## Calculated product of resistivity and mean free path and phonon-limited resistivity at 300 K of crystals that contain nickel

Using the unnamed code with PBEsol, we computed the product of resistivity and mean free path and phonon-limited resistivity at 300 K of 6 crystals that contain nickel, and the table reports the results.

```
crystal      structure  resistivity × mean free path (×10⁻¹⁶ Ω m²)  resistivity from phonons at 300 K (μΩ cm)
AlNi              R-3m                                        9.13                                          5
ZrNi2Si2        I4/mmm                                        9.52                                         12
Al3NiRu2        P4/mmm                                        9.59                                         11
ZnNiSb    half-Heusler                                        9.78                                          8
TiAl3Ni2        P4/mmm                                       11.88                                         15
Ta2Al3Ni          R-3m                                       15.85                                         23
```

The product of resistivity and mean free path ranges from 9.13 ×10⁻¹⁶ Ω m² for AlNi to 15.85 ×10⁻¹⁶ Ω m² for Ta2Al3Ni. In general, the phonon-limited resistivity at 300 K is higher where the product of resistivity and mean free path is larger, with some exceptions. ZnNiSb runs against this trend. Its product of resistivity and mean free path is larger than that of ZrNi2Si2 (9.78 ×10⁻¹⁶ Ω m² against 9.52 ×10⁻¹⁶ Ω m²), yet its phonon-limited resistivity at 300 K is lower (8 μΩ cm against 12 μΩ cm).